**Crystals of space group C2/m that contain carbon: shear modulus and bulk modulus**

Calculations with PBE in the unnamed plane-wave code supply the shear modulus and bulk modulus of the 9 crystals of space group C2/m that contain carbon shown below. The mean atomic mass is not a result of the calculations. It follows directly from the chemical formula.

\begin{tabular}{lrrr}
\hline
crystal & shear modulus (GPa) & mean atomic mass (u) & bulk modulus (GPa) \\
\hline
Ta7NbC8 & 215.7 & 91.0 & 322 \\
Ta4NbC5 & 214.9 & 87.7 & 319 \\
HfTa2Mo2C5 & 190.7 & 79.2 & 297 \\
Nb3CN2 & 155.3 & 53.1 & 297 \\
HfTiMo2C4 & 187.6 & 58.3 & 282 \\
HfTi5W2C8 & 199.1 & 55.1 & 275 \\
Zr2NbMoC4 & 187.8 & 52.4 & 269 \\
Zr8CN7 & 154.4 & 52.5 & 246 \\
Si5C & 74.1 & 25.4 & 109 \\
\hline
\end{tabular}

At the upper end of the range in shear modulus stands Ta7NbC8, with 215.7 GPa. At the lower end stands Si5C, with 74.1 GPa. The mean atomic mass generally increases with the shear modulus. Where the shear modulus is higher, the mean atomic mass is for the most part higher too.

Compare Zr2NbMoC4 and Nb3CN2: the shear modulus is higher for Zr2NbMoC4 (187.8 GPa against 155.3 GPa), whereas the mean atomic mass of Zr2NbMoC4 is lower (52.4 u against 53.1 u). This does not follow the tendency. HfTa2Mo2C5 and Zr2NbMoC4 have nearly the same shear modulus (190.7 GPa and 187.8 GPa) but clearly different values of mean atomic mass (79.2 u and 52.4 u).